### Calculated minimum optical phonon frequency and volume per atom for crystals of space group P-3m1 that contain oxygen

Calculated minimum optical phonon frequency and volume per atom for 13 crystals of space group P-3m1 that contain oxygen are tabulated here. Method: SevenNet-0, program: SevenNet. Unlike the other columns, the mean atomic mass needs no calculation: the formula fixes it.

```
crystal,min. optical phonon at Γ (cm⁻¹),volume per atom (Å³),mean atomic mass (u)
LaTiAl2O6,96,11.6,33.7
Gd2O3,94,14.5,72.5
Na2GaCoO4,53,10.6,29.8
K2CoNiO4,51,12.4,32.5
GaInCu2O4,34,12.8,47.0
Na2CoNiO4,-55,10.5,28.5
Sr3Sc2TiO9,-84,13.5,36.3
Li2CoNiO4,-87,8.8,24.4
BaSr2Hf3O9,-101,14.4,66.1
Ba3SrBi2O9,-114,17.5,70.8
Sr3Hf2PbO9,-142,14.7,64.7
Hf3SnPb2O9,-161,14.4,80.8
Lu2Ge2O5,-232,16.3,63.9
```

The volume per atom ranges from 8.8 Å³ for Li2CoNiO4 to 17.5 Å³ for Ba3SrBi2O9. The mean atomic mass and the volume per atom tend to rise together, with some exceptions. Not every pair follows this. For Hf3SnPb2O9 the mean atomic mass is 80.8 u, for Lu2Ge2O5 it is 63.9 u, yet the volume per atom of Hf3SnPb2O9, at 14.4 Å³, is smaller than the 16.3 Å³ of Lu2Ge2O5. Replacing one element by the next one down its group raises the volume per atom at every step: Li2CoNiO4 8.8 Å³, Na2CoNiO4 10.5 Å³, K2CoNiO4 12.4 Å³. The 4 crystals that contain cobalt have a mean volume per atom of 10.6 Å³. The others average 14.4 Å³. Any frequency listed below zero is imaginary, which means this form of the structure is not stable. Some of these crystals exist only on paper, and the calculations do not tell which of them can be made.